**Calculated mean nearest-neighbour distance, electron affinity and band gap for films with (110) faces that contain chlorine**

We report the mean nearest-neighbour distance, electron affinity and band gap of 18 films with (110) faces that contain chlorine. Each value was calculated with PBEsol, as implemented in GPAW.

```
crystal	crystal structure	film	mean nearest-neighbour distance (Å)	electron affinity (eV)	band gap (eV)
Cs5Br2Cl3(110)	–	14 Å, Br at the surface	3.523	1.16	4.11
RbCl(110)	CsCl type	13.7 Å	3.338	1.15	4.34
CsRbCl2(110)	P4/mmm	6.7 Å	3.275	1.14	4.61
CsCl(110)	rock salt	4.9 Å	3.247	1.16	4.54
RbKCl2(110)	–	9 Å, Rb at the surface	3.090	1.23	4.41
KCl(110)	rock salt	8.8 Å	3.027	1.39	4.46
KNaCl2(110)	–	9 Å, Na at the surface	2.835	2.18	4.15
Na2BrCl(110)	P4/mmm	5.8 Å	2.807	1.98	4.72
Cs2NaInCl6(110)	Fm-3m	11.1 Å	2.733	3.85	2.99
Cs2SnCl6(110)	Fm-3m	3.7 Å	2.668	3.87	3.14
AgCl(110)	rock salt	9.6 Å	2.662	4.68	0.77
NaLiCl2(110)	P4/mmm	13.4 Å	2.598	1.36	5.34
LiAgCl2(110)	P4/mmm	8.0 Å	2.590	3.66	1.24
Cs2Ga2Br3Cl3(110)	Fmm2	7.5 Å	2.560	3.11	2.56
CsLi2Cl3(110)	Cmcm	21.9 Å	2.512	1.63	5.33
Na3Li3I2Cl4(110)	P2/m	10.4 Å	2.490	2.53	3.31
LiCl(110)	rock salt	5.4 Å	2.473	1.68	4.63
CuCl(110)	zinc blende	7.5 Å	2.244	3.88	1.41
```

The mean nearest-neighbour distance is largest for Cs5Br2Cl3(110) (3.523 Å) and smallest for CuCl(110) (2.244 Å). The electron affinity mostly decreases as the mean nearest-neighbour distance increases. Cs2SnCl6(110) departs from this trend. Its mean nearest-neighbour distance is larger than that of LiCl(110) (2.668 Å against 2.473 Å), yet its electron affinity is larger (3.87 eV against 1.68 eV). Cs2NaInCl6(110) and CsLi2Cl3(110) likewise do not follow the tendency. The mean nearest-neighbour distance is larger for Cs2NaInCl6(110) (2.733 Å) than for CsLi2Cl3(110) (2.512 Å), whereas the electron affinity is larger for Cs2NaInCl6(110) (3.85 eV) than for CsLi2Cl3(110) (1.63 eV).